Crystals that contain calcium: band gap and mean nearest-neighbour distance

Here we look at 15 crystals that contain calcium. Their band gap and mean nearest-neighbour distance were calculated with PBEsol in Quantum ESPRESSO 7.5 and are given in the table.

| crystal | band gap (eV) | mean nearest-neighbour distance (Å) |
|---|---|---|
| CaPtO3 (Cmcm) | 1.21 | 2.074 |
| Ca2SnO4 (Pbam) | 2.85 | 2.157 |
| BaCaScTaO6 (F-43m) | 3.12 | 2.166 |
| CaLiN (Pnma) | 1.51 | 2.181 |
| CaCdO2 (P4/mmm) | 0.00 | 2.256 |
| Ca2Cd2SO3 (P4/mmm) | 0.00 | 2.305 |
| Sr2CaN2 (I4/mmm) | 0.00 | 2.437 |
| SrCaW2S6 (P4/mmm) | 0.00 | 2.517 |
| Ca3VAs2C (P-6m2) | 0.00 | 2.560 |
| SrCa2SbN (P4/mmm) | 0.16 | 2.645 |
| CaMgS2 (Fd-3m) | 2.54 | 2.670 |
| Ca2C (antifluorite) | 0.16 | 2.687 |
| CaBr2 (Pnnm) | 4.50 | 2.864 |
| Ca2SnPI3 (P4/mmm) | 0.00 | 3.049 |
| Ca4Te3S (Pm-3m) | 1.46 | 3.077 |

The mean nearest-neighbour distance does not follow the band gap in any obvious direction for this set. The mean nearest-neighbour distance spans from 2.074 Å for CaPtO3 to 3.077 Å for Ca4Te3S.

These calculations say nothing about whether every crystal here can be synthesised. Some of them are known only from calculations.